# Results for crystals of space group Amm2: mean nearest-neighbour distance and formation energy

This table holds the calculated mean nearest-neighbour distance and formation energy of 11 crystals of space group Amm2. The calculations were done in VASP 6.6.1 at the PBEsol level. The mean atomic mass is taken from the formula of each crystal rather than from the calculations.

| crystal | mean nearest-neighbour distance (Å) | mean atomic mass (u) | formation energy (eV/atom) |
|---|---|---|---|
| Ag7Au2Sn3 | 2.88 | 125.43 | 0.049 |
| In2Ag2Te3Se | 2.68 | 113.39 | −0.197 |
| HfPtSi4 | 2.58 | 80.98 | −0.318 |
| ScZr3B2C4 | 1.80 | 38.83 | −0.691 |
| WMoS3O | 2.19 | 65.33 | −0.799 |
| Ti2TaPd3Si3 | 2.49 | 75.58 | −0.810 |
| Sc3Ta3Ga2N2 | 2.28 | 84.52 | −0.956 |
| TaPb2AsO6 | 1.96 | 76.63 | −1.765 |
| Ta3VO10 | 1.82 | 53.84 | −2.668 |
| Zr2SiSnO8 | 1.92 | 38.10 | −2.701 |
| SrCaZr2O6 | 2.10 | 40.61 | −3.324 |

- Ag7Au2Sn3 has the largest mean nearest-neighbour distance of all entries (2.88 Å), while ScZr3B2C4 has the smallest (1.80 Å).
- On the whole, a higher mean atomic mass tends to come with a larger mean nearest-neighbour distance.
- An exception: TaPb2AsO6 has a mean atomic mass of 76.63 u and WMoS3O one of 65.33 u, so the mean atomic mass of TaPb2AsO6 is higher. Even so, the mean nearest-neighbour distance of TaPb2AsO6 (1.96 Å) is smaller than that of WMoS3O (2.19 Å).